This table collects substitution energy and density of states near the Fermi level for 9 point defects in crystals that contain selenium, all obtained from PBEsol calculations in VASP.

```
crystal    crystal structure                                                              defect  substitution energy (eV)  DOS within 0.4 eV of the Fermi level (states/eV per atom)
YSe                   I4/mmm  I-doped, −2.4% biaxial strain in the (001) plane, cell of 32 atoms                     2.681                                                      0.484
Cd3Te2Se                  C2                                          Bi-doped, cell of 24 atoms                     1.809                                                      0.153
InAgSe2                 R-3m                                          Bi-doped, cell of 52 atoms                     1.338                                                      0.331
Bi2Se               I4_1/amd                                           P-doped, cell of 24 atoms                     1.049                                                      0.352
Rh3Pb2Se2               R-3m                                          As-doped, cell of 28 atoms                     0.547                                                      0.511
Cu2GeSe2S               Imm2                                          Sb-doped, cell of 30 atoms                     0.408                                                      0.278
PtTeSe                    Cm                                          Bi-doped, cell of 27 atoms                     0.148                                                      0.354
TaSn3Se8                   –                                   Sb-doped, sheet, cell of 24 atoms                     0.047                                                      0.185
Ti3SeS2                   Cm                                          Zr-doped, cell of 36 atoms                    -0.004                                                      0.329
```

I-doped YSe has the highest substitution energy in the table, 2.681 eV, and Zr-doped Ti3SeS2 the lowest, -0.004 eV. For these crystals, the density of states near the Fermi level is not a useful indicator of the substitution energy. With a density of states near the Fermi level of 0.331 states/eV per atom for Bi-doped InAgSe2 and 0.329 states/eV per atom for Zr-doped Ti3SeS2, the two are almost equal in density of states near the Fermi level. Their substitution energy, at 1.338 eV and -0.004 eV, is not.

Defect energies are for neutral defects, with atoms exchanged with the pure elements.